**Net spin moment per atom and Fermi velocity in a set of crystals of two elements**

Here we have calculated the net spin moment per atom and Fermi velocity for 9 crystals of two elements, using MS2 as the method and VASP as the program, and collected the results in a table. The structures used here were not relaxed with the same method but had been relaxed beforehand with PBE. We should keep in mind that the mean atomic mass is fixed by the formula and is therefore not a calculated result.

| crystal | structure | net moment per atom (μB) | mean Fermi velocity (×10⁵ m/s) | mean atomic mass (u) |
|---|---|---|---|---|
| MnS | NiAs type | 2.3 | 3.362 | 43.50 |
| FeNi | R-3m | 1.7 | 3.558 | 57.27 |
| CoRh | R-3m | 1.2 | 3.668 | 80.92 |
| FeNi3 | Cu3Au type | 1.3 | 3.799 | 57.98 |
| FePt3 | Cu3Au type | 1.1 | 3.896 | 160.27 |
| VSe | NiAs type | 1.4 | 4.250 | 64.96 |
| FeCo3 | Cu3Au type | 2.0 | 4.531 | 58.16 |
| CoRh | CsCl type | 1.6 | 5.030 | 80.92 |
| FeCo | CsCl type | 2.4 | 5.270 | 57.39 |

If we sort the table by net spin moment per atom, FeCo comes out on top with 2.4 μB, and FePt3 sits at the bottom with 1.1 μB. The mean atomic mass and the net spin moment per atom generally move in opposite directions here: where the mean atomic mass is higher, the net spin moment per atom is usually smaller. Not every pair follows the trend, however. CoRh (CsCl type) has a higher mean atomic mass than FeNi3, with 80.92 u compared with 57.98 u, but its net spin moment per atom of 1.6 μB is larger than the 1.3 μB of FeNi3. FeNi and FeCo are close in mean atomic mass, at 57.27 u and 57.39 u, but they differ clearly in net spin moment per atom, which is 1.7 μB for FeNi and 2.4 μB for FeCo.